For 10 point defects in crystals that contain oxygen, the maximum atomic spin moment and gap between filled and empty levels were calculated with PBEsol+D3 using GPAW 26.7.0, and the values are given below. All calculations were performed on structures previously relaxed with PBE.

```
crystal	crystal structure	defect	max. spin moment of an atom (μB)	gap between filled and empty levels (eV)
Si2N2O	Cmc2_1	As-doped, cell of 30 atoms	0.300	0.7
Al4SiO8	C2/m	6.25% N	0.239	0.4
SiO2	C2	B-doped, cell of 24 atoms	0.277	0.4
ZnBeO2	I-42d	Zn vacancy, cell of 31 atoms	0.279	0.2
LiCuPO4	P-1	N-doped, cell of 28 atoms	0.565	0.1
AlGa2InO6	R3	In vacancy, cell of 39 atoms	0.304	0.0
NaGaSi2O6	C2/c	25% Sb	0.184	0.0
MgZn2O3	Cmc2_1	Zn vacancy (site 2 of 2), cell of 23 atoms	0.259	0.0
Al3GaO6	R3	Ga vacancy, cell of 39 atoms	0.293	0.0
SiGeO4	P2/c	Ge vacancy, cell of 23 atoms	0.359	0.0
```

Of all entries, N-doped LiCuPO4 has the largest maximum atomic spin moment, at 0.565 μB, while NaGaSi2O6 with 25% Sb has the smallest, at 0.184 μB. No consistent trend of the gap between filled and empty levels with the maximum atomic spin moment could be identified in the table. Although As-doped Si2N2O and the In vacancy in AlGa2InO6 have almost equal maximum atomic spin moments (0.300 μB and 0.304 μB), their gaps between filled and empty levels are clearly different, at 0.7 eV and 0.0 eV.